For 6 films with (11-20) faces that contain nitrogen, the density of states near the Fermi level and work function were calculated with rev-vdW-DF2, using CP2K. The results are given in the following table. Before these calculations, the structures were relaxed with PBEsol.

\begin{tabular}{lrrrr}
\hline
crystal & crystal structure & film & DOS within 0.2 eV of the Fermi level (states/eV per atom) & work function (eV) \\
\hline
Ti3AlN4(11-20) & P3m1 & 6.4 Å & 0.40 & 3.641 \\
ZrHfCN(11-20) & R3m & 4.9 Å & 0.42 & 3.689 \\
TaNbN(11-20) & P3m1 & 6.2 Å & 0.77 & 3.929 \\
HfTaCN(11-20) & R3m & 6.3 Å & 0.41 & 4.009 \\
TaN(11-20) & WC type & 7.3 Å & 0.53 & 4.652 \\
Re3N(11-20) & P-6m2 & 4.2 Å & 1.07 & 4.841 \\
\hline
\end{tabular}

The work function and the density of states near the Fermi level tended to rise together: where the work function was larger, the density of states near the Fermi level was usually higher as well. An exception to this tendency was HfTaCN(11-20): its work function was larger than that of ZrHfCN(11-20) (4.009 eV against 3.689 eV), yet its density of states near the Fermi level was lower (0.41 states/eV per atom against 0.42 states/eV per atom). Among these crystals, Ti3AlN4(11-20) had the smallest work function (3.641 eV) and Re3N(11-20) the largest (4.841 eV).